Computed volume per atom and density of crystals of space group Pmc2_1 that contain sulfur

Here we turn to 6 crystals of space group Pmc2_1 that contain sulfur. Their volume per atom and density, as listed in the table, come from calculations with rev-vdW-DF2 performed in Quantum ESPRESSO. The column for mean atomic mass stands apart from the others, being derived from the formula rather than calculated.

```
crystal  volume per atom (Å³)  mean atomic mass (u)  density (g/cm³)
PbSnS2                   25.2                    98              6.4
GePbS2                   23.3                    86              6.1
Sn2SeS                   26.2                    87              5.5
Ge2SeS                   22.2                    64              4.8
GeSnS2                   22.7                    64              4.7
SrGeS2                   23.2                    56              4.0
```

At the upper end of the volume per atom values stands Sn2SeS with 26.2 Å³. The lower end is held by Ge2SeS, with 22.2 Å³. The table shows a general tendency for the volume per atom to rise with the mean atomic mass, even if individual crystals depart from it.

The tendency is not without exceptions. Thus Ge2SeS has a higher mean atomic mass than SrGeS2 (64 u against 56 u), yet its volume per atom is smaller: 22.2 Å³ compared with 23.2 Å³. Averaged over the 3 crystals that contain tin, the volume per atom is 24.7 Å³, whereas the others average 22.9 Å³.